Crystals that contain copper, with calculated volume per atom, effective electron mass and minimum direct gap

The table lists volume per atom, effective electron mass and minimum direct gap for 10 crystals that contain copper. All values were calculated with HSE06 in the unnamed code.

```
crystal        structure  volume per atom (Å³)  electron mass (mₑ)  minimum direct gap (eV)
AlGa2Cu3O6          C2/m                 10.64                0.52                    2.808
MgCu2SiSe2S2        Fmm2                 20.49                0.23                    2.402
HfZnCu2S4          I-42m                 20.23                0.63                    2.391
ZrZnCu2Se4           I-4                 23.59                0.56                    2.214
CaCu2Se2           P-3m1                 19.93                0.15                    1.827
ZnAlCuSe3             Cm                 22.38                0.15                    1.762
Cu2B2Te3S             C2                 19.58                0.37                    1.627
CaCu2SnSe3S           Cm                 25.17                0.21                    1.605
AlGaCu2Te2Se2         C2                 24.81                0.14                    1.545
Cu2HgGeTe4         I-42m                 28.79                0.05                    0.433
```

The minimum direct gap of AlGa2Cu3O6 is 2.808 eV, the largest here. The minimum direct gap of Cu2HgGeTe4 is 0.433 eV, the smallest here. The minimum direct gap follows the effective electron mass in most cases. A larger effective electron mass tends to mean a larger minimum direct gap. HfZnCu2S4 goes against this: its effective electron mass is larger than that of AlGa2Cu3O6 (0.63 mₑ against 0.52 mₑ), yet its minimum direct gap is smaller (2.391 eV against 2.808 eV). ZrZnCu2Se4 and MgCu2SiSe2S2 also break the trend. ZrZnCu2Se4 has the larger effective electron mass (0.56 mₑ against 0.23 mₑ), but its minimum direct gap of 2.214 eV is smaller than the 2.402 eV of MgCu2SiSe2S2. Crystals that contain tellurium number 3. On average their minimum direct gap is 1.202 eV. For the remaining crystals it is 2.144 eV.